Table of density of states near the Fermi level and maximum atomic spin moment for point defects in crystals that contain manganese

Calculations with PBE, carried out in SIESTA, yielded the density of states near the Fermi level and maximum atomic spin moment of the 14 point defects in crystals that contain manganese shown in the table.

| crystal | crystal structure | defect | DOS within 0.4 eV of the Fermi level (states/eV per atom) | max. spin moment of an atom (μB) |
|---|---|---|---|---|
| MnZn5O6 | P3m1 | 20% Ga | 0.09 | 4.6 |
| MnTe2 | Pa-3 | 12.5% Bi | 0.55 | 3.7 |
| MnCoSb4 | P2/m | Cu-doped, cell of 24 atoms | 0.54 | 2.5 |
| LaMnSi | P4/nmm | La vacancy, cell of 23 atoms | 0.87 | 2.1 |
| Mn3Co3Si2 | R-3m | 16.7% Cu | 0.92 | 3.0 |
| Mn2NF | R-3m | Cl-doped, cell of 28 atoms | 0.63 | 3.9 |
| CaMnSi | P4/nmm | 25% Fe | 0.65 | 2.4 |
| MnCu2SnS4 | I-42m | 25% Br | 0.27 | 4.1 |
| MnIn2FeO6 | P-6m2 | 25% Sn | 0.24 | 3.9 |
| MnNiSb | half-Heusler | Au-doped, cell of 24 atoms | 0.28 | 3.8 |
| Mn2ZnSe4 | I4_1/amd | Mg-doped, cell of 28 atoms | 0.38 | 3.9 |
| KMnP | P4/nmm | 25% Rb, −1.5% biaxial strain in the (001) plane | 0.66 | 1.9 |
| MnFeNi2 | P4/mmm | 12.5% Co | 1.00 | 3.4 |
| Mn2P | P-62m | 11.1% B | 0.82 | 2.8 |

Among the crystals listed, MnZn5O6 with 20% Ga has the largest maximum atomic spin moment, at 4.6 μB, and KMnP with 25% Rb the smallest, at 1.9 μB. A general tendency is observed for the density of states near the Fermi level to fall as the maximum atomic spin moment rises. An exception is formed by MnFeNi2 with 12.5% Co and CaMnSi with 25% Fe: MnFeNi2 with 12.5% Co has the larger maximum atomic spin moment (3.4 μB against 2.4 μB), yet its density of states near the Fermi level is higher (1.00 states/eV per atom against 0.65 states/eV per atom). For the 3 crystals that contain silicon, the mean maximum atomic spin moment amounts to 2.5 μB. For all others it is 3.5 μB.